Below, 10 films that contain zinc are listed together with their electron affinity, band gap and ionisation energy. All values were obtained from calculations with r2SCAN in VASP. The geometries were taken from an earlier relaxation with PBEsol.

```
crystal           crystal structure                    film  electron affinity (eV)  band gap (eV)  ionisation energy (eV)
Zn3CdO4(11-20)                 P3m1                   8.2 Å                     4.7          1.338                   6.064
ZnO(110)                zinc blende                   9.7 Å                     4.7          1.548                   6.203
Zn2SO(110)                   P4/mmm                   9.5 Å                     4.5          1.072                   5.618
ZnGeN2(010)                  P2_1/c                   6.4 Å                     4.2          1.802                   6.010
Zn3CdHgSe5(100)                Imm2                   8.2 Å                     4.1          1.573                   5.664
Zn2CdHgS4(010)                   Cm                   9.9 Å                     4.1          2.030                   6.097
ZnCd4Se2S3(100)                Imm2                   6.2 Å                     3.9          2.191                   6.055
Zn3CdHgS5(11-20)                R3m                   3.9 Å                     3.7          2.505                   6.191
ZnS(10-10)                        –  10 Å, S at the surface                     3.3          2.874                   6.194
MgZnO2(110)                  P4/mmm                  10.6 Å                     2.8          1.879                   4.636
```

The band gap ranges from 1.072 eV for Zn2SO(110) to 2.874 eV for ZnS(10-10). In most cases, the band gap is smaller where the electron affinity is larger.

One departure is seen for ZnCd4Se2S3(100), whose electron affinity of 3.9 eV is larger than the 2.8 eV of MgZnO2(110), while its band gap of 2.191 eV is larger than the 1.879 eV of MgZnO2(110). Crystals that contain oxygen, 4 in number, average 1.459 eV in band gap, while the remaining crystals average 2.163 eV.